**Computed ionisation energy and mean nearest-neighbour distance of single layers that contain sulfur**

For 11 single layers that contain sulfur, the table reports ionisation energy and mean nearest-neighbour distance. All entries come from r2SCAN+rVV10 calculations run in the unnamed code.

```
crystal	ionisation energy (eV)	mean nearest-neighbour distance (Å)
Li3Ga2FeS6	6.828	2.3261
TiSnS4	6.728	2.4717
HfS2	6.710	2.5429
SnSeS	6.490	2.6257
ZrSeS	6.211	2.6066
Hf4PtSe2S8	6.210	2.5122
MoS2	6.163	2.4030
HfTiVS6	6.154	2.3990
WMoS4	6.072	2.4015
Hf4PtTe2S8	5.097	2.5365
SnS	4.945	2.5685
```

Comparing mean nearest-neighbour distance with ionisation energy across the entries reveals no clear pattern. Values of ionisation energy range from 4.945 eV for SnS up to 6.828 eV for Li3Ga2FeS6. HfS2 and Hf4PtTe2S8 have nearly the same mean nearest-neighbour distance (2.5429 Å and 2.5365 Å) but clearly different ionisation energy: 6.710 eV against 5.097 eV.